# Crystals of space group Cmcm: density and formation energy from calculation

For 8 crystals of space group Cmcm, the density and formation energy were calculated with rev-vdW-DF2 in CP2K, and the table gathers the results.

```
crystal	density (g/cm³)	formation energy (eV/atom)
CsLi2Cl3	2.658	-2.06
CsAg2Cl3	4.188	-1.10
WMo3S8	5.638	-1.09
CsCu2Cl3	3.926	-1.09
BaSe3	4.573	-1.01
Ba4BiAs	5.390	-0.84
YRe2SiC	10.746	-0.46
YRe2GeC	11.256	-0.25
```

The highest density in the table belongs to YRe2GeC, at 11.256 g/cm³, and the lowest density to CsLi2Cl3, at 2.658 g/cm³. Where the density is higher, the formation energy is usually higher too. WMo3S8 and BaSe3 do not fit the pattern. The density of WMo3S8, 5.638 g/cm³, is higher than that of BaSe3, 4.573 g/cm³, but its formation energy is lower: -1.09 eV/atom versus -1.01 eV/atom. Those that contain chlorine, 3 in all, reach a mean density of 3.591 g/cm³, while the remaining crystals average 7.521 g/cm³.